For 14 crystals that contain molybdenum I computed the elastic constant C33, elastic constant C11 and mean nearest-neighbour distance with HSE06 in the unnamed plane-wave code. The table gives the results.

```
crystal   structure  C33 (GPa)  C11 (GPa)  mean nearest-neighbour distance (Å)
V3Mo         P4/mmm      253.9      157.5                                 2.60
Ti3Cu2Mo     P4/mmm      167.9      216.8                                 2.65
Ti2AlMo      P4/mmm      223.6      259.2                                 2.72
InMo3        P4/mmm      229.2      269.9                                 2.72
NbVMo2       P4/mmm      403.3      323.4                                 2.71
NbMoSi4      P4/mmm      484.9      349.0                                 2.62
TaNb2Mo3     P4/mmm      414.8      409.6                                 2.77
Nb5WMo4      P4/mmm      414.4      412.0                                 2.77
NbWMo2       P4/mmm      503.0      427.4                                 2.75
TaMo7        P4/mmm      516.2      443.4                                 2.72
Al2W3Mo3        R32      426.9      448.8                                 2.54
CoMo2        I4/mcm      462.9      473.1                                 2.47
TaW2Mo3      P4/mmm      513.8      533.4                                 2.73
VMo3N4        P-3m1      843.7      686.0                                 2.12
```

There is no clear pattern connecting the mean nearest-neighbour distance with the elastic constant C11 in these data.